Calculations with LAK, run in VASP, supplied the Fermi velocity and density of states near the Fermi level of the 13 crystals of two elements collected in the table below. The crystal structures used here had previously been brought to equilibrium with PBEsol. One column stands apart: the mean atomic mass is read off the formula, not obtained from the calculations.

```
crystal    structure  mean Fermi velocity (×10⁵ m/s)  mean atomic mass (u)  DOS within 0.2 eV of the Fermi level (states/eV per atom)
NiRu            R-3m                             3.3                 79.88                                                        1.4
AlRh3          P-6m2                             3.2                 83.93                                                        1.1
WN       zinc blende                             4.7                 98.92                                                        0.9
TiAu            Pmma                             3.7                122.42                                                        0.7
VPd3          I4/mmm                             3.8                 92.55                                                        0.6
In2Ni          P-3m1                             6.3                 96.11                                                        0.5
YP2           P6/mmm                             9.8                 50.28                                                        0.4
WB              Cmcm                             7.3                 97.33                                                        0.4
ScAg2         I4/mmm                             5.8                 86.90                                                        0.3
CdTe       rock salt                             5.2                120.00                                                        0.3
InAg3     Cu3Au type                            13.3                109.61                                                        0.3
SrSi            Cmcm                             3.9                 57.85                                                        0.3
Si3C             R3m                             7.4                 24.07                                                        0.2
```

The highest Fermi velocity in the table belongs to InAg3, at 13.3 ×10⁵ m/s, while AlRh3 sits at the other end with 3.2 ×10⁵ m/s. There is a general trend linking the two properties. Crystals whose Fermi velocity is higher mostly have a density of states near the Fermi level that is lower. Not every crystal follows suit. Although In2Ni exceeds SrSi in Fermi velocity, with 6.3 ×10⁵ m/s against 3.9 ×10⁵ m/s, its density of states near the Fermi level of 0.5 states/eV per atom is higher than that of SrSi, which is 0.3 states/eV per atom.